# Table of shear modulus, mean nearest-neighbour distance and formation energy for crystals that contain cadmium

Below are 12 crystals that contain cadmium with their shear modulus, mean nearest-neighbour distance and formation energy. All values were calculated with vdW-DF-C09 using SIESTA 5.4.2.

```
crystal       structure  shear modulus (GPa)  mean nearest-neighbour distance (Å)  formation energy (eV/atom)
CsKCdSe2          P-4m2                    7                                 3.01                       −0.76
CdAg          CsCl type                   27                                 2.86                       −0.09
CdSb2            Pna2_1                   15                                 2.79                        0.16
Cd2Si      antifluorite                   18                                 2.77                        0.23
CdSe        zinc blende                   13                                 2.66                       −0.53
CdAg2S2           P-3m1                   11                                 2.65                       −0.36
BaCd2TeC           P3m1                   25                                 2.60                       −0.01
MgCd2Cl6          P-31m                   13                                 2.56                       −1.65
Ca4ZnCdN4          Cmmm                   49                                 2.13                       −1.00
HfCdMoO6           P312                   53                                 1.99                       −2.55
CdH2O2            P-3m1                   28                                 1.26                       −1.17
MgCdH4O4           C2/m                   38                                 1.23                       −1.53
```

Crystals with a higher shear modulus tend to have a smaller mean nearest-neighbour distance. Compare CdAg with MgCd2Cl6. Although the shear modulus of CdAg is higher (27 GPa against 13 GPa), its mean nearest-neighbour distance is larger, at 2.86 Å against 2.56 Å.

The same happens with CdSb2 and CdAg2S2: CdSb2 has the higher shear modulus, 15 GPa versus 11 GPa, while its mean nearest-neighbour distance is larger, 2.79 Å versus 2.65 Å. The highest shear modulus in the table belongs to HfCdMoO6, at 53 GPa, and the lowest shear modulus belongs to CsKCdSe2, at 7 GPa. For the 3 crystals that contain oxygen, the mean shear modulus comes to 40 GPa. The remaining crystals average 20 GPa.